### Results for crystals that contain nickel: density of states near the Fermi level, formation energy and volume per atom

Below are 10 crystals that contain nickel. Their density of states near the Fermi level, formation energy and volume per atom come from PBEsol calculations run in VASP.

| crystal | DOS within 0.2 eV of the Fermi level (states/eV per atom) | formation energy (eV/atom) | volume per atom (Å³) |
|---|---|---|---|
| Fe5Ni2 (C2/m) | 1.057 | 0.0658 | 10.91 |
| Fe2CoNi (Cmcm) | 0.900 | 0.0229 | 10.93 |
| Al2Ni2CuRu (P-4m2) | 0.841 | 0.0225 | 14.72 |
| ZrNi2Sb (P6_3/mmc) | 0.740 | -0.6217 | 15.52 |
| NiRu2Mo2Si4 (P3m1) | 0.659 | -0.0769 | 14.96 |
| NiAuO2 (P-4m2) | 0.644 | -0.3707 | 11.80 |
| InNi2Bi (Pmn2_1) | 0.589 | -0.0464 | 16.93 |
| MgNi2Si (P6_3/mmc) | 0.534 | -0.4807 | 13.08 |
| MnCoNi2B4 (Pm) | 0.452 | -0.4218 | 7.75 |
| Al4Ni3Ag (Cmmm) | 0.326 | -0.5150 | 12.71 |

The formation energy and the density of states near the Fermi level tend to go together. A higher formation energy usually comes with a higher density of states near the Fermi level. One case against the tendency: InNi2Bi has a formation energy of -0.0464 eV/atom and ZrNi2Sb one of -0.6217 eV/atom, but the density of states near the Fermi level of InNi2Bi (0.589 states/eV per atom) is lower than that of ZrNi2Sb (0.740 states/eV per atom). Of the crystals in the table, Fe5Ni2 has the highest density of states near the Fermi level, 1.057 states/eV per atom, and Al4Ni3Ag the lowest, 0.326 states/eV per atom.